**Crystals of space group P1 that contain fluorine: net spin moment per atom and lattice parameter a**

Below you'll find net spin moment per atom and lattice parameter a of 16 crystals of space group P1 that contain fluorine, as calculated with PBE+U in VASP.

| crystal | net moment per atom (μB) | a (Å) |
|---|---|---|
| V2Pb2O6F | 0.0 | 7.294 |
| CsKCoF4 | 0.0 | 5.981 |
| V2Fe2O3F9 | 0.1 | 5.333 |
| TiV2Ag6F18 | 0.1 | 5.384 |
| Na6V2PtF18 | 0.1 | 5.200 |
| NaVAgF6 | 0.1 | 5.361 |
| Cs4CaCo3F12 | 0.1 | 6.350 |
| Cs4SrCo3F12 | 0.1 | 6.441 |
| Na6V2MnF18 | 0.2 | 4.718 |
| FeB2O4F | 0.2 | 6.181 |
| RbZn3CoF9 | 0.2 | 7.310 |
| CsBe3FeF9 | 0.3 | 6.923 |
| NaNiAg2F6 | 0.3 | 5.633 |
| RbK2Co3F9 | 0.4 | 5.923 |
| KCaCoF6 | 0.4 | 5.353 |
| V2Mn2O3F9 | 0.6 | 5.238 |

For Na6V2MnF18 the lattice parameter a is 4.718 Å, the smallest in the set, whereas RbZn3CoF9 reaches 7.310 Å, the largest. No clear trend links lattice parameter a to net spin moment per atom in this set. With lattice parameter a values of 5.361 Å and 5.353 Å, NaVAgF6 and KCaCoF6 are nearly matched, whereas their net spin moment per atom comes out at 0.1 μB and 0.4 μB. Averaged over the 4 crystals that contain sodium, the lattice parameter a is 5.228 Å, compared with 6.143 Å for the rest.